# Calculated lattice parameter a and band gap of crystals of space group P6_3mc

We computed the lattice parameter a and band gap of 8 crystals of space group P6_3mc at the PBEsol+D3 level in SIESTA, and the table gathers the values.

| crystal | a (Å) | band gap (eV) |
|---|---|---|
| CaI2 | 4.39 | 3.32 |
| ZnS | 3.78 | 2.48 |
| SiC | 3.09 | 2.11 |
| Al2SeS | 3.63 | 1.05 |
| Ga2InP3 | 3.93 | 0.91 |
| SnS2 | 3.67 | 0.66 |
| Ga2InN3 | 3.29 | 0.58 |
| Ga2InAs3 | 4.09 | 0.00 |

Of all the entries, CaI2 reaches the largest lattice parameter a (4.39 Å), while SiC has the smallest lattice parameter a (3.09 Å). The lattice parameter a and the band gap do not appear to be related in any systematic way here.